### Computed values for point defects in crystals that contain manganese: distance to the site's neighbours and change in volume per atom

Here is what I got for 7 point defects in crystals that contain manganese. The table lists their distance to the site's neighbours and change in volume per atom, all calculated with LDA in Quantum ESPRESSO 7.5.

| crystal | crystal structure | defect | mean distance to neighbours (Å) | change in volume (%) |
|---|---|---|---|---|
| MnTe | NiAs type | I-doped, cell of 32 atoms | 2.807 | 1.259 |
| Mn2Al2GePb | P4mm | 12.5% Mo | 2.731 | 2.536 |
| Na6MnTe4 | P6_3mc | 12.5% Sb | 2.555 | -1.385 |
| MnCo2 | CdI2 type | Ni-doped, cell of 27 atoms | 2.402 | -0.043 |
| Li2MnO3 | C2/m | Pt-doped, cell of 36 atoms | 2.094 | 4.492 |
| KLiMnO2 | C2/m | Fe-doped, cell of 30 atoms | 1.975 | -0.873 |
| Sr2MnO4 | I4/mmm | Cr-doped, cell of 28 atoms | 1.883 | 0.347 |

In this set, the change in volume per atom and the distance to the site's neighbours don't seem to be connected in any obvious way. I get the largest change in volume per atom for Pt-doped Li2MnO3, 4.492 %, and the smallest change in volume per atom for Na6MnTe4 with 12.5% Sb, -1.385 %.